For a first look at crystals with the antifluorite structure, the table shows the elastic constant C44, formation energy, lattice parameter a and elastic constant C12 of 8 of them, as calculated with vdW-DF-cx in SIESTA.

```
crystal	C44 (GPa)	formation energy (eV/atom)	a (Å)	C12 (GPa)
In2Pb	0	0.1686	7.325	34.45
Cd2Pb	0	0.2636	7.002	42.54
Mg2Pb	29	-0.0618	6.892	27.18
Rh2Bi	29	0.3497	6.203	118.07
Mg2Sn	32	-0.2091	6.802	25.74
Rh2Sb	42	-0.0858	6.034	128.56
Mg2Si	46	-0.1641	6.391	27.28
Rh2P	52	-0.6946	5.519	116.65
```

- The lattice parameter a and the elastic constant C44 tend to move in opposite directions: where the lattice parameter a is larger, the elastic constant C44 is mostly lower.
- Mg2Sn and Rh2Bi go against this. With 6.802 Å, Mg2Sn has the larger lattice parameter a (for Rh2Bi it is 6.203 Å), but the elastic constant C44 of Mg2Sn, 32 GPa, is higher than that of Rh2Bi, 29 GPa.
- On average, the elastic constant C44 is 10 GPa for the 3 crystals that contain lead and 40 GPa for the remaining ones.